**Crystals of space group R-3m that contain chlorine: band gap, mean nearest-neighbour distance and density**

This page collects calculated band gap, mean nearest-neighbour distance and density for 10 crystals of space group R-3m that contain chlorine. The calculations used PBEsol as implemented in Quantum ESPRESSO 7.5. Unlike the other columns, the mean atomic mass needs no calculation and follows from the formula.

| crystal | band gap (eV) | mean nearest-neighbour distance (Å) | density (g/cm³) | mean atomic mass (u) |
|---|---|---|---|---|
| Au2ClO3 | 0.0 | 2.175 | 8.2 | 79.56 |
| La2CCl | 0.0 | 2.740 | 6.0 | 81.32 |
| Mn2PCl | 0.0 | 2.394 | 4.7 | 44.08 |
| In2BrCl | 0.9 | 3.159 | 4.4 | 86.25 |
| Cs4HfPbCl12 | 1.6 | 2.753 | 4.0 | 74.60 |
| NaInCl4 | 1.7 | 2.645 | 3.3 | 46.60 |
| CsKCl2 | 4.9 | 3.224 | 2.9 | 60.73 |
| K2BrCl | 4.5 | 3.162 | 2.5 | 48.39 |
| Li5NCl2 | 2.0 | 2.178 | 1.9 | 14.95 |
| Li4NCl | 1.7 | 2.067 | 1.7 | 12.87 |

Sorting by density roughly reverses the order by band gap: a higher density mostly goes with a smaller band gap. An exception appears with CsKCl2, whose density of 2.9 g/cm³ exceeds that of Li4NCl (1.7 g/cm³). Its band gap, 4.9 eV, is nevertheless larger than that of Li4NCl, 1.7 eV.